Let's look at 10 films with (010) faces. We use SIESTA 5.4.2 with PBE+D3 to calculate their band gap and electron affinity, and the table sums them up. We take the crystal structures as relaxed beforehand with PBE, and compute everything here on top of them.

| crystal | crystal structure | film | band gap (eV) | electron affinity (eV) |
|---|---|---|---|---|
| AlGaInAs3(010) | Cm | 4.2 Å | 1.859 | 3.40 |
| AlGa3S6(010) | Cm | 3.7 Å | 1.384 | 4.07 |
| Au2S3(010) | Fdd2 | 10.8 Å | 0.217 | 4.91 |
| AlInO3(010) | Cc | 6.1 Å | 2.017 | 4.35 |
| Ca2PbO4(010) | Pbam | 9.9 Å | 1.568 | 3.44 |
| GaAlN2(010) | Cm | 4.8 Å | 1.578 | 3.79 |
| Mg4CdO5(010) | Immm | 6.6 Å | 2.186 | 2.68 |
| ZnCdHgS3(010) | Cm | 4.1 Å | 2.244 | 3.52 |
| Cd3TeSeS(010) | Imm2 | 8.8 Å | 1.333 | 4.10 |
| Cs2BrCl(010) | C2/m | 7.7 Å | 3.903 | 0.90 |

Of all these crystals, Au2S3(010) shows the smallest band gap at 0.217 eV, while Cs2BrCl(010) reaches 3.903 eV, the largest band gap here. If we compare any two crystals, the one with the larger electron affinity most often has the smaller band gap. One exception shows up with AlInO3(010) and Ca2PbO4(010): AlInO3(010) has the larger electron affinity (4.35 eV against 3.44 eV), and still its band gap is larger, 2.017 eV against 1.568 eV. Averaging the band gap over the 4 crystals that contain sulfur gives 1.294 eV. Over the remaining crystals it gives 2.185 eV.